Results for minimum direct gap and electronic permittivity of crystals that contain indium

The following table gives the calculated minimum direct gap and electronic permittivity of 9 crystals that contain indium. The calculations were carried out with r2SCAN in the unnamed code.

\begin{tabular}{lrr}
\hline
crystal & minimum direct gap (eV) & electronic relative permittivity \\
\hline
In2SiGeO7 (Cm) & 3.195 & 3.39 \\
In2Ge2O7 (C2/m) & 2.747 & 3.58 \\
ZnIn2SnO6 (R3) & 1.955 & 4.37 \\
Al3InO6 (R-3) & 4.699 & 3.25 \\
GaInO3 (P6\_3/mmc) & 2.460 & 4.09 \\
Al5In3N8 (Pm) & 2.058 & 5.17 \\
ScInO3 (P6\_3/mmc) & 2.956 & 4.25 \\
ScInW2O8 (P-3m1) & 3.645 & 3.42 \\
ScInN2 (Pmn2\_1) & 1.932 & 6.35 \\
\hline
\end{tabular}

A tendency is seen for the minimum direct gap to decrease as the electronic permittivity increases: crystals with a higher electronic permittivity mostly show a smaller minimum direct gap. An exception is provided by Al5In3N8 and ZnIn2SnO6. The electronic permittivity is higher for Al5In3N8, at 5.17 compared with 4.37, yet the minimum direct gap of Al5In3N8 is larger, at 2.058 eV compared with 1.955 eV. The minimum direct gap ranges from 1.932 eV for ScInN2 to 4.699 eV for Al3InO6.